The work function and density of states near the Fermi level given here for 11 films that contain germanium are calculated values, obtained with PBE in Quantum ESPRESSO. Relaxation of the crystal structures had been carried out with PBEsol before these calculations.

```
crystal,crystal structure,film,work function (eV),DOS within 0.2 eV of the Fermi level (states/eV per atom)
NiIrGe(001),P4/nmm,18.3 Å,4.854,0.85
PtGe(010),Pnma,9.2 Å,4.833,0.45
NiGe(100),Pnma,10.6 Å,4.634,0.44
Si3Ge2C(11-20),P3m1,7.3 Å,4.627,0.23
PdGe(100),Pnma,11.4 Å,4.610,0.39
NiPtGe2(010),P2_1/m,5.4 Å,4.607,0.54
Pd2SiGe(100),P2_1,14.8 Å,4.534,0.37
Ru2SiGe(100),Pmn2_1,8.9 Å,4.507,0.82
AuGe2(311),fluorite,9.3 Å,4.432,0.33
Mg4Ge3Sn2(111),–,"11 Å, Sn at the surface",3.897,0.19
TiSiGe(001),C2/c,8.6 Å,3.857,0.85
```

The density of states near the Fermi level and the work function vary largely independently of each other in the table.